The table below lists the change in volume per atom and substitution energy of 7 silicon-doped crystals, as calculated with PET-OMAD-S in UPET 0.3.1.

| crystal | crystal structure | defect | change in volume (%) | substitution energy (eV) |
|---|---|---|---|---|
| Cu4SbAs | P4mm | Si-doped, cell of 24 atoms | -0.93 | 0.00 |
| MgAl2Cu | Cmcm | Si-doped, cell of 32 atoms | -0.72 | 0.15 |
| Sc4Al2GaInN8 | P2/m | Si-doped, cell of 32 atoms | 0.88 | 0.90 |
| MgAl2 | I4_1/amd | Si-doped, +1.5% biaxial strain in the (001) plane, cell of 24 atoms | -0.59 | -0.03 |
| Ga2InBi2Sb | P3m1 | Si-doped, cell of 24 atoms | 0.12 | 0.74 |
| TiAlCu2 | Heusler | Si-doped, cell of 32 atoms | -0.64 | 0.38 |
| KAlTe2 | I4/mcm | Si-doped, −2% biaxial strain in the (001) plane, cell of 32 atoms | -0.43 | 1.44 |

For most pairs of crystals in the table, the one with the higher substitution energy also has the larger change in volume per atom. One departure from this pattern concerns Si-doped MgAl2Cu and Si-doped MgAl2. The substitution energy of Si-doped MgAl2Cu is higher (0.15 eV against -0.03 eV), while its change in volume per atom is smaller (-0.72 % against -0.59 %).